**Films with (0001) faces that contain oxygen: minimum direct gap and ionisation energy**

13 films with (0001) faces that contain oxygen, minimum direct gap and ionisation energy. All values calculated with r2SCAN in VASP 6.6.1.

| crystal | crystal structure | film | minimum direct gap (eV) | ionisation energy (eV) |
|---|---|---|---|---|
| LuOF(0001) | R-3m | 18.6 Å | 5.388 | 6.759 |
| LaOF(0001) | R-3m | 20.1 Å | 4.536 | 5.810 |
| Ga2O3(0001) | R-3c | 9.0 Å | 3.548 | 7.024 |
| ScInO3(0001) | R-3 | 9.6 Å | 3.468 | 6.536 |
| Y2O3(0001) | P-3m1 | 5.8 Å | 4.738 | 6.639 |
| Sc2O3(0001) | P-3m1 | 16.7 Å | 4.502 | 7.219 |
| ZnSnO3(0001) | R-3 | 18.7 Å | 2.407 | 7.040 |
| MgTiO3(0001) | R-3 | 13.9 Å | 4.045 | 6.011 |
| SiO2(0001) | P3_221 | 12.7 Å | 4.538 | 8.700 |
| MgSiO3(0001) | R-3 | 9.1 Å | 4.708 | 5.204 |
| In2O3(0001) | R-3c | 7.3 Å | 2.086 | 6.730 |
| TiZnO3(0001) | R-3 | 4.6 Å | 3.633 | 6.181 |
| GeO2(0001) | P3_221 | 11.4 Å | 4.464 | 8.710 |

Minimum direct gap ranges from 2.086 eV for In2O3(0001) to 5.388 eV for LuOF(0001). Minimum direct gap and ionisation energy show no clear relation in this table.